I ran 14 crystals of space group Cm through UPET at the PET-OMat-S level. The table gives their formation energy and mean nearest-neighbour distance. The mean atomic mass follows from the formula alone. The calculations don't give it.

| crystal | mean atomic mass (u) | formation energy (eV/atom) | mean nearest-neighbour distance (Å) |
|---|---|---|---|
| SbAs3Te5Se | 106.35 | -0.0490 | 2.841 |
| AlGa3In2Sb6 | 99.70 | -0.1134 | 2.723 |
| NbAsI | 98.24 | -0.2229 | 2.628 |
| TiAlIn4As5P | 78.31 | -0.2550 | 2.560 |
| NbWAs2P2 | 81.42 | -0.3740 | 2.536 |
| Ge2Bi2S5 | 80.39 | -0.2637 | 2.534 |
| Al4SbAs3 | 56.81 | -0.3765 | 2.504 |
| GaIn3P4 | 67.26 | -0.2647 | 2.481 |
| Co2SbAs | 78.64 | -0.1875 | 2.383 |
| TaNbCN | 74.97 | -0.7557 | 2.240 |
| SiGe8SnC2 | 62.65 | 0.3411 | 2.225 |
| WMo6C7 | 60.26 | -0.2071 | 2.197 |
| Si7Sn3C2 | 48.06 | 0.3620 | 2.162 |
| Si2GeC5 | 23.61 | 0.2615 | 1.749 |

Of all these crystals, SbAs3Te5Se has the largest mean nearest-neighbour distance and Si2GeC5 the smallest. The values are 2.841 Å and 1.749 Å. If you sort by mean nearest-neighbour distance, the mean atomic mass mostly rises along with it. A larger mean nearest-neighbour distance tends to mean a higher mean atomic mass. It doesn't hold for every pair. Al4SbAs3 has a mean nearest-neighbour distance of 2.504 Å and TaNbCN one of 2.240 Å. Still, the mean atomic mass of Al4SbAs3 (56.81 u) is lower than that of TaNbCN (74.97 u).